The table lists the elastic constant C33, elastic constant C13 and minimum optical phonon frequency of 10 crystals that contain lanthanum, calculated with SevenNet-l3i5 in SevenNet.

| crystal | structure | C33 (GPa) | C13 (GPa) | min. optical phonon at Γ (cm⁻¹) |
|---|---|---|---|---|
| La3ScO6 | R3 | 119 | 71 | 106.7 |
| La2AlRuO6 | P4/mmm | 334 | 151 | −179.4 |
| La2TiPbO6 | R-3 | 119 | 37 | 62.6 |
| La3Al2RuO9 | P4/mmm | 278 | 127 | −100.3 |
| NaLaSi2O6 | P4/mmm | 223 | 147 | −161.6 |
| LaAuPb | P6_3mc | 63 | 46 | 48.3 |
| LaCeTa2Se2 | P4mm | 97 | 45 | 28.3 |
| LaTaGe2O8 | I-4m2 | 373 | 113 | 73.1 |
| LaLuAl2O6 | P-3m1 | 263 | 146 | 84.2 |
| LaLuO3 | P3m1 | 140 | 76 | 89.5 |

La2AlRuO6 shows the highest elastic constant C13 in the table (151 GPa), while La2TiPbO6 shows the lowest elastic constant C13 (37 GPa). Crystals with a higher elastic constant C13 generally have a higher elastic constant C33 as well. NaLaSi2O6 has a higher elastic constant C13 than LaTaGe2O8 (147 GPa against 113 GPa), yet its elastic constant C33 is lower, at 223 GPa against 373 GPa. A mean elastic constant C13 of 141 GPa applies to the 3 crystals that contain aluminium, while the rest average 76 GPa.

A negative entry in the phonon table stands for an imaginary frequency. Such a frequency means that the structure, in this form, is not stable.